# Surface energy and mean nearest-neighbour distance of films that contain germanium

Below you'll find surface energy and mean nearest-neighbour distance for 11 films that contain germanium. These are calculated values. I used UPET with PET-OMat-S.

| crystal | crystal structure | film | surface energy (J/m²) | mean nearest-neighbour distance (Å) |
|---|---|---|---|---|
| Fe2Co3Ge(10-10) | P-3m1 | 6.9 Å | 2.12 | 2.3706 |
| Ru2SiGe(100) | P2_1 | 14.3 Å | 1.78 | 2.4456 |
| ZrTiSi2Ge2(110) | F222 | 8.8 Å | 1.68 | 2.5778 |
| TiGe2O6(001) | C2/c | 7.9 Å | 1.36 | 1.7705 |
| Cu3Ge(100) | Pmmn | 8.3 Å | 0.95 | 2.5804 |
| PtGe2(010) | Pnnm | 12.6 Å | 0.91 | 2.5225 |
| CaSiGe(11-20) | R3m | 7.8 Å | 0.88 | 2.5951 |
| BaMg2Ge2(100) | I4/mmm | 9.2 Å | 0.73 | 2.8056 |
| BaAlGeF(101) | P4/nmm | 15.5 Å | 0.58 | 2.5965 |
| GeSnTe2(010) | Cm | 10.7 Å | 0.30 | 2.8261 |
| Ge4SnTe4S(11-20) | R3m | 4.2 Å | 0.17 | 2.7188 |

There is a rough inverse trend. A larger mean nearest-neighbour distance mostly comes with a lower surface energy. Ru2SiGe(100) and TiGe2O6(001) go against this. Ru2SiGe(100) has the larger mean nearest-neighbour distance of the two (2.4456 Å against 1.7705 Å), but its surface energy is higher: 1.78 J/m² against 1.36 J/m².